## Computed lattice parameter a and bulk modulus for crystals of the CsCl type

The table below holds the lattice parameter a and bulk modulus of 7 crystals of the CsCl type, obtained from MS2 calculations performed in VASP 6.6.1.

```
crystal	a (Å)	bulk modulus (GPa)
AlNi	2.86	179
AlRh	2.97	216
AlPt	3.06	199
ScAl	3.35	81
KI	4.29	14
RbI	4.43	13
CsI	4.61	12
```

In most cases, the bulk modulus is lower where the lattice parameter a is larger. Compared with AlNi, AlRh has a larger lattice parameter a, 2.97 Å against 2.86 Å, and nevertheless a higher bulk modulus, 216 GPa against 179 GPa. Averaged over the 3 crystals that contain iodine, the lattice parameter a is 4.44 Å. The remaining crystals average 3.06 Å. The lattice parameter a grows steadily as one element descends its group: KI 4.29 Å, RbI 4.43 Å, CsI 4.61 Å. At the extremes of lattice parameter a lie CsI, with 4.61 Å, and AlNi, with 2.86 Å.